### Computed mean nearest-neighbour distance, band gap and ionisation energy across films that contain silicon

The mean nearest-neighbour distance, band gap and ionisation energy of 7 films that contain silicon follow, all computed in VASP with r2SCAN.

| crystal | crystal structure | film | mean nearest-neighbour distance (Å) | band gap (eV) | ionisation energy (eV) |
|---|---|---|---|---|---|
| HfSi2C3(110) | Cmc2_1 | 14.9 Å | 1.902 | 0.67 | 3.8 |
| HfSiC2(11-20) | P3m1 | 10.1 Å | 1.908 | 1.55 | 3.8 |
| TiSiO4(100) | C2/m | 8.9 Å | 1.783 | 1.77 | 6.0 |
| Si3N4(0001) | P6_3/m | 5.9 Å | 1.655 | 2.78 | 6.4 |
| Y2Si2O7(010) | P2_1/c | 16.2 Å | 1.735 | 4.82 | 6.7 |
| SiGeO4(100) | Cmmm | 9.1 Å | 1.766 | 3.32 | 8.2 |
| SiO2(0001) | P3_221 | 7.3 Å | 1.577 | 4.32 | 8.8 |

The band gap ranges from 0.67 eV for HfSi2C3(110) to 4.82 eV for Y2Si2O7(010). A larger band gap mostly goes with a higher ionisation energy. Exceptions exist, among them Y2Si2O7(010) and SiGeO4(100). The band gap of Y2Si2O7(010) is larger (4.82 eV versus 3.32 eV), while its ionisation energy is lower (6.7 eV versus 8.2 eV). Splitting the table gives a mean band gap of 3.56 eV for the 4 crystals that contain oxygen and 1.67 eV for the rest.